# Table: defect formation energy and maximum shift of a host atom for point defects in crystals that contain palladium

We calculate defect formation energy and maximum shift of a host atom for 9 point defects in crystals that contain palladium with PET-OMat-S, using UPET 0.3.1, and list them below.

| crystal | crystal structure | defect | defect formation energy (eV) | max. shift of a host atom (Å) |
|---|---|---|---|---|
| Ti2PdIrSi4 | Pm | Pd vacancy, cell of 31 atoms | 1.7 | 0.62 |
| Th3HfPd12 | P-3m1 | Th vacancy (site 1 of 2), cell of 31 atoms | 4.5 | 0.26 |
| CuPd | CsCl type | Pd-on-Cu antisite, cell of 32 atoms | 0.8 | 0.06 |
| EuAl9CoPd | P-6m2 | Al vacancy (2-fold site), cell of 23 atoms | 1.3 | 0.14 |
| NiPdSi2 | P2_1/m | Ni vacancy, cell of 31 atoms | 1.7 | 0.23 |
| PdSnS | Pca2_1 | S-on-Pd antisite, cell of 24 atoms | 1.2 | 0.24 |
| AlPd | CsCl type | Al-on-Pd antisite, cell of 32 atoms | 0.1 | 0.10 |
| GdPdRuSi2 | I-4m2 | Pd-on-Si antisite, cell of 25 atoms | 1.2 | 0.15 |
| PdPt2 | I4/mmm | Pt vacancy, cell of 26 atoms | 0.9 | 0.08 |

The largest maximum shift of a host atom belongs to the Pd vacancy in Ti2PdIrSi4 (0.62 Å), the smallest to the Pd-on-Cu antisite in CuPd (0.06 Å). Sorting by defect formation energy roughly sorts by maximum shift of a host atom too: the higher the defect formation energy, the larger the maximum shift of a host atom, on the whole.

Compare the Al vacancy in EuAl9CoPd with the S-on-Pd antisite in PdSnS: the defect formation energy of the Al vacancy in EuAl9CoPd is higher at 1.3 eV (against 1.2 eV), but its maximum shift of a host atom of 0.14 Å is smaller than the 0.24 Å of the S-on-Pd antisite in PdSnS. Of the crystals listed, 3 contain silicon. Their mean maximum shift of a host atom is 0.33 Å, that of the others 0.15 Å.

The defects are neutral. Their energies refer to atoms exchanged with the pure elements.